# Crystals that contain sulfur: formation energy, volume per atom and density

I run PET-OMAD-S calculations in UPET for 10 crystals that contain sulfur, and the table shows the resulting formation energy, volume per atom and density. The mean atomic mass is taken from the formula, not from the calculations.

```
crystal,structure,formation energy (eV/atom),volume per atom (Å³),density (g/cm³),mean atomic mass (u)
MgGe2SeS2,I4/mmm,-0.61,19.47,4.4,52
GaCuSeS,I2_12_12_1,-0.53,19.80,5.1,61
MgAl3InCdS8,R3m,-1.02,19.80,3.5,42
ScCuS2,I-42d,-1.18,20.21,3.5,43
MgZn2SeS2,P3m1,-0.92,21.29,3.9,50
Zn5Se4S,I-4m2,-0.70,21.71,5.2,67
ScTaGe2S6,Fm-3m,-0.39,21.93,4.3,56
Zn6TeSe3S2,C2,-0.66,22.09,5.1,68
Sc3CuTe2S3,P-62m,-1.00,31.89,3.2,61
Hg4Te3S,P-43m,-0.13,32.17,7.9,152
```

On the whole, the volume per atom rises with the mean atomic mass: where the mean atomic mass is higher, the volume per atom tends to be larger too. Compare GaCuSeS with MgZn2SeS2. The mean atomic mass is 61 u for GaCuSeS and 50 u for MgZn2SeS2. The volume per atom is 19.80 Å³ and 21.29 Å³. So GaCuSeS has the higher mean atomic mass and yet the smaller volume per atom.

Another exception comes from MgGe2SeS2 and ScCuS2. The mean atomic mass of MgGe2SeS2 is higher, at 52 u compared with 43 u for ScCuS2, but MgGe2SeS2 still shows a volume per atom of 19.47 Å³, which is smaller than the 20.21 Å³ of ScCuS2. Of all the crystals here, Hg4Te3S comes out with the largest volume per atom (32.17 Å³), while MgGe2SeS2 has the smallest (19.47 Å³). The mean volume per atom is 28.72 Å³ among the crystals that contain tellurium (there are 3) and 20.60 Å³ among the others.

This kind of calculation leaves open whether each of these crystals can be made, and a few of them exist only on paper.